## Maximum shift of a host atom, density of states near the Fermi level and defect formation energy across point defects in crystals that contain tungsten

The table below lists the maximum shift of a host atom, density of states near the Fermi level and defect formation energy of 8 point defects in crystals that contain tungsten, calculated with PBEsol in Quantum ESPRESSO 7.5.

| crystal | crystal structure | defect | max. shift of a host atom (Å) | DOS within 0.4 eV of the Fermi level (states/eV per atom) | defect formation energy (eV) |
|---|---|---|---|---|---|
| TiWSi2 | Pmm2 | Si vacancy (next to 6 Si, 2 Ti and 4 W), cell of 31 atoms | 0.283 | 0.519 | 2.82 |
| Ru3WO8 | Pmmm | Ru vacancy (site 1 of 3), cell of 23 atoms | 0.276 | 0.538 | 2.66 |
| NbW2Si5Ge | Cm | Si vacancy (site 5 of 5), cell of 26 atoms | 0.119 | 0.357 | 3.23 |
| RuWO4 | Cmmm | O vacancy (next to 2 Ru and 1 W), cell of 23 atoms | 0.087 | 0.482 | 4.23 |
| WMoSi4 | C2/m | Mo vacancy, cell of 35 atoms | 0.079 | 0.135 | 3.87 |
| WB2 | P6_3/mmc | B interstitial, cell of 49 atoms | 0.069 | 0.274 | 3.05 |
| Ti2W3CN4 | P3m1 | W-on-Ti antisite (site 1 of 2), cell of 40 atoms | 0.032 | 0.322 | 1.72 |
| NbW2CN2 | P-6m2 | W-on-Nb antisite, cell of 24 atoms | 0.025 | 0.320 | 2.12 |

- The maximum shift of a host atom is largest for the Si vacancy in TiWSi2, where it reaches 0.283 Å, and smallest for the W-on-Nb antisite in NbW2CN2, where it comes to 0.025 Å.
- We can see a general tendency here: where the maximum shift of a host atom is larger, the density of states near the Fermi level is mostly higher as well.
- The tendency does not hold for the Mo vacancy in WMoSi4 and the W-on-Ti antisite in Ti2W3CN4. With a larger maximum shift of a host atom (0.079 Å against 0.032 Å), the Mo vacancy in WMoSi4 still has a lower density of states near the Fermi level (0.135 states/eV per atom against 0.322 states/eV per atom).

The energies listed are those of neutral defects, where atoms are exchanged with the pure elements.